Computed values of density and effective electron mass for crystals that contain hafnium

The table below lists the density and effective electron mass of 16 crystals that contain hafnium, as calculated with PW91 in SIESTA 5.4.2.

| crystal | density (g/cm³) | electron mass (mₑ) |
|---|---|---|
| HfO2 (P2_1/c) | 9.91 | 1.415 |
| HfNiSi (half-Heusler) | 9.06 | 0.650 |
| ZrHfO4 (P-4m2) | 8.06 | 0.869 |
| Ba2HfPbO6 (Fm-3m) | 7.99 | 0.278 |
| Sr2HfPbO6 (I4/m) | 7.40 | 0.377 |
| Ba2HfTiO6 (P4/mmm) | 7.11 | 0.691 |
| SrCaHf2O6 (P4/mmm) | 6.87 | 0.490 |
| Sr2HfSnO6 (I4/m) | 6.76 | 0.380 |
| BaSrHfTiO6 (F-43m) | 6.70 | 0.637 |
| Sr3ZrHf2O9 (Cmmm) | 6.59 | 0.494 |
| LiHf2InO6 (Pmm2) | 6.53 | 0.589 |
| Sr2ZrHfO6 (I4/m) | 6.37 | 0.651 |
| Sr3ZrHfSnO9 (Amm2) | 6.15 | 0.465 |
| LiScHf2O6 (Pmm2) | 5.97 | 0.850 |
| KScHfSnO6 (Pm) | 5.59 | 0.458 |
| HfGeO4 (P-6m2) | 3.35 | 0.949 |

Of the crystals listed, HfO2 has the largest effective electron mass (1.415 mₑ), while Ba2HfPbO6 has the smallest effective electron mass (0.278 mₑ). If the crystals are sorted by density, the values of effective electron mass show no recognisable trend.

The volumes from PW91 are, as a rule, slightly larger than the measured values, which makes the densities slightly too low.